## Crystals of space group R3m: bulk modulus and minimum optical phonon frequency

For 9 crystals of space group R3m, the table gives the bulk modulus and minimum optical phonon frequency as calculated with PET-OMAD-S in UPET.

```
crystal,bulk modulus (GPa),min. optical phonon at Γ (cm⁻¹)
TaNbC2,219.5,101.9
Ge4SeS7,55.5,83.2
Zr2Hf2N3,196.0,73.6
Ti3Ta2Nb2N7,284.6,72.7
YSc3In3N7,180.9,62.3
Si2Ge2Sn,64.8,31.4
Al2Ga2InSb5,47.6,28.2
Zn7CdTe8,47.5,19.6
SiSn2Pb5,33.2,15.3
```

The highest bulk modulus belongs to Ti3Ta2Nb2N7 at 284.6 GPa, the lowest bulk modulus to SiSn2Pb5 at 33.2 GPa. Crystals with a higher minimum optical phonon frequency mostly have a higher bulk modulus as well. Not all crystals follow this. Ge4SeS7 has a higher minimum optical phonon frequency than Ti3Ta2Nb2N7 (83.2 cm⁻¹ against 72.7 cm⁻¹) but a lower bulk modulus (55.5 GPa against 284.6 GPa).